This table covers 8 crystals of space group C2/m that contain sulfur. Its columns show the Poisson's ratio, shear modulus and formation energy. Each value is the result of a calculation with MACE-MPA-0+D3(BJ), done in MACE.

| crystal | Poisson's ratio | shear modulus (GPa) | formation energy (eV/atom) |
|---|---|---|---|
| Ga2Se2S3 | 0.27 | 15.1 | −0.439 |
| Bi4Se3S3 | 0.30 | 16.6 | −0.466 |
| GaInS2 | 0.21 | 23.8 | −0.655 |
| HfSn4S10 | 0.26 | 25.2 | −0.767 |
| ZrHfSn2S8 | 0.29 | 25.3 | −1.067 |
| Zr3Se4S2 | 0.22 | 25.5 | −1.453 |
| Mg2ZnCdSe2S2 | 0.27 | 40.6 | −0.983 |
| LiNbSO | 0.29 | 56.9 | −1.812 |

At the top for Poisson's ratio stands Bi4Se3S3, with 0.30. At the bottom stands GaInS2, with 0.21. The Poisson's ratio and the shear modulus show no clear link in this table.